For 15 crystals of space group R3m, the maximum atomic spin moment and formation energy were calculated in VASP with PBE. The results are tabulated here. Mean atomic mass: from the formula, not computed.

```
crystal      max. spin moment of an atom (μB)  formation energy (eV/atom)  mean atomic mass (u)
ZnNiIN                                    1.1                       0.436                  66.2
Mn22CrB3C3                                2.3                      -0.154                  45.8
LiFe6SiGe3                                1.7                      -0.201                  53.5
Mn2NiAuSb2                                4.0                      -0.089                 101.5
ErTlTeSe                                  2.6                      -1.181                 144.6
Y2CoNi5                                   1.3                      -0.347                  66.3
LaFeO3                                    3.6                      -2.358                  48.6
Y16Mg3AlNi4                               0.0                      -0.245                  73.2
CdCuO2                                    0.3                      -0.620                  52.0
V2Fe3Co6W                                 1.8                      -0.088                  67.2
KGdTeSe                                   6.8                      -1.585                 100.7
Y16Zn3AlNi4                               0.0                      -0.298                  78.3
ScZr4Ni5Sn5                               0.0                      -0.674                  86.5
Nb3Cr8Al                                  0.0                      -0.066                  60.1
CrCuAsI                                   3.1                       0.100                  79.3
```

No clear relation between the mean atomic mass and the maximum atomic spin moment is seen in this table. The mean maximum atomic spin moment is 0.0 μB among the 3 crystals that contain aluminium and 2.4 μB among the others.